**Calculated shear modulus, minimum optical phonon frequency and maximum zone-centre phonon frequency without LO shift of crystals of space group P2_1/c**

The following entries cover 12 crystals of space group P2_1/c. Their shear modulus, minimum optical phonon frequency and maximum zone-centre phonon frequency without LO shift are calculated values, obtained with SevenNet-0+D3(BJ) in SevenNet.

```
crystal    shear modulus (GPa)  min. optical phonon at Γ (cm⁻¹)  max. phonon at Γ, no LO shift (cm⁻¹)
Sc2ZnSiO6                71.69                           107.64                                   731
MgNb2O6                  58.35                            73.09                                   848
SrLa2ZrO6                45.14                            70.78                                   641
C5Br4                     3.90                            19.42                                  1482
CaLa2ZrO6                55.72                            17.44                                   654
P2Se3                     6.67                            15.34                                   344
La2ZrPbO6                34.18                           -51.77                                   665
ScAl2InO6                66.32                           -58.94                                   781
LaScAl2O6                58.49                           -59.79                                   844
YScAl2O6                 67.49                           -63.57                                   820
ScAl2BiO6                56.21                           -67.08                                   809
LuScAl2O6                70.59                           -80.35                                   803
```

Across the table, the minimum optical phonon frequency does not follow the shear modulus in any evident way. Of the crystals listed, Sc2ZnSiO6 has the highest shear modulus, at 71.69 GPa, and C5Br4 the lowest, at 3.90 GPa.

The phonon frequencies are tabulated with imaginary values shown as negative. A structure with a negative entry is not stable in this form.